## The maximum shift of a host atom, defect formation energy and outward shift of the neighbours of point defects in crystals that contain silicon

For 16 point defects in crystals that contain silicon, the table gives the maximum shift of a host atom, defect formation energy and outward shift of the neighbours. The values come from calculations with PET-OMat-S, carried out in UPET.

| crystal | crystal structure | defect | max. shift of a host atom (Å) | defect formation energy (eV) | mean outward shift of neighbours (Å) |
|---|---|---|---|---|---|
| Si2GeC | P-4m2 | Si-on-Ge antisite, −1% biaxial strain in the (001) plane, cell of 32 atoms | 0.041 | -0.24 | -0.041 |
| SiGe2 | P3m1 | Si-on-Ge antisite (site 8 of 8), cell of 36 atoms | 0.042 | 0.02 | -0.040 |
| Si3GePb3C5 | P3m1 | Pb vacancy (site 1 of 3), cell of 35 atoms | 0.072 | 4.18 | 0.056 |
| SiC | R3m | C vacancy (site 3 of 5), cell of 39 atoms | 0.072 | 3.08 | 0.062 |
| TiSi2 | Fddd | Ti vacancy, cell of 35 atoms | 0.130 | 3.74 | -0.044 |
| Si2GeO6 | C2 | Si-on-Ge antisite, cell of 36 atoms | 0.152 | -3.59 | -0.124 |
| Si2Ge3SnN8 | Pm | Sn-on-Ge antisite (site 3 of 3), cell of 28 atoms | 0.211 | 1.42 | 0.145 |
| PdRuSi4 | R-3m | Si vacancy (4-fold site), cell of 23 atoms | 0.212 | 0.85 | 0.021 |
| Al2SiO5 | Pnma | Al vacancy (4-fold site), cell of 31 atoms | 0.212 | 12.43 | 0.100 |
| BaTiSi3O9 | P-6c2 | Ti-on-Si antisite, cell of 28 atoms | 0.217 | -0.15 | 0.165 |
| Si4Ge3Sn | P3m1 | Ge vacancy (site 2 of 3), cell of 31 atoms | 0.225 | 2.57 | -0.163 |
| HfSiC2 | R3m | Hf vacancy, cell of 27 atoms | 0.257 | 6.56 | 0.045 |
| Si2GeSn | P3m1 | Si vacancy (next to 1 Si and 3 Sn), cell of 35 atoms | 0.390 | 1.51 | -0.331 |
| ZrSiC2 | Pmc2_1 | C-on-Si antisite, cell of 32 atoms | 0.533 | 2.85 | 0.200 |
| Si3Ge4Sn | Pm | Ge vacancy (next to 2 Ge and 2 Sn), cell of 31 atoms | 0.561 | 1.04 | -0.412 |
| Si3Ge2C | P3m1 | C vacancy (4-fold site), cell of 35 atoms | 1.700 | -1.97 | -0.216 |

In these data, the outward shift of the neighbours and the maximum shift of a host atom appear unrelated. The maximum shift of a host atom ranges from 0.041 Å for the Si-on-Ge antisite in Si2GeC to 1.700 Å for the C vacancy in Si3Ge2C.

Only neutral defects are treated. The pure elements serve as the source and sink for the atoms exchanged.